**Density of states near the Fermi level, change in volume per atom and substitution energy across niobium-doped crystals that contain carbon**

Ran 6 niobium-doped crystals that contain carbon in Quantum ESPRESSO with PBE. The table lists the resulting density of states near the Fermi level, change in volume per atom and substitution energy.

| crystal | crystal structure | defect | DOS within 0.4 eV of the Fermi level (states/eV per atom) | change in volume (%) | substitution energy (eV) |
|---|---|---|---|---|---|
| TaSiC2 | P3m1 | Nb-doped, +1.5% biaxial strain in the (0001) plane, cell of 32 atoms | 0.24 | 0.005 | 0.1 |
| Zr4CN3 | R-3m | Nb-doped, cell of 32 atoms | 0.29 | -0.799 | 1.1 |
| ZrTi2VC4 | Pmmm | Nb-doped, cell of 32 atoms | 0.31 | 1.522 | -0.5 |
| CrC | rock salt | Nb-doped, cell of 32 atoms | 0.79 | 2.356 | -0.7 |
| HfWCN | P3m1 | Nb-doped, cell of 36 atoms | 0.37 | -0.507 | 0.1 |
| Hf2TiC3 | P-3m1 | Nb-doped, cell of 24 atoms | 0.18 | 0.624 | 0.1 |

Most crystals here follow one pattern. The larger the change in volume per atom, the lower the substitution energy. A few break it. Largest value of change in volume per atom is for Nb-doped CrC (2.356 %). Smallest is for Nb-doped Zr4CN3 (-0.799 %). Only neutral defects are considered. Atoms are exchanged with the pure elements.